Comparing effective electron mass, density and volume per atom across crystals that contain aluminium

We calculated the effective electron mass, density and volume per atom of 8 crystals that contain aluminium with HSE06. The calculations were run in VASP. The results are in the table.

\begin{tabular}{lrrr}
\hline
crystal & electron mass (mₑ) & density (g/cm³) & volume per atom (Å³) \\
\hline
AlInAs2 (P3m1) & 0.1 & 4.7 & 25.52 \\
Zn4AlGaAg2Se8 (Amm2) & 0.1 & 5.2 & 23.98 \\
ZnAlCdAgS4 (I-4) & 0.2 & 4.2 & 21.94 \\
Al3InP4 (Amm2) & 0.3 & 3.1 & 21.66 \\
Zn2AlAgS4 (I-42m) & 0.2 & 4.0 & 20.61 \\
AlIn3O4 (Amm2) & 0.2 & 5.4 & 16.74 \\
YAlO3 (cubic perovskite) & 0.5 & 5.5 & 9.93 \\
ScAlO3 (R3c) & 2.5 & 4.1 & 9.78 \\
\hline
\end{tabular}

A similar volume per atom does not mean a similar effective electron mass. YAlO3 and ScAlO3 have 9.93 Å³ and 9.78 Å³ for volume per atom. For effective electron mass they have 0.5 mₑ and 2.5 mₑ. The volume per atom and the effective electron mass tend to move in opposite directions. A crystal with a larger volume per atom usually has a smaller effective electron mass. Al3InP4 does not fit the trend when compared with AlIn3O4. It has the larger volume per atom of the two (21.66 Å³ and 16.74 Å³). However, its effective electron mass is larger (0.3 mₑ and 0.2 mₑ). The mean effective electron mass is 1.1 mₑ for the 3 crystals that contain oxygen. It is 0.2 mₑ for the other crystals.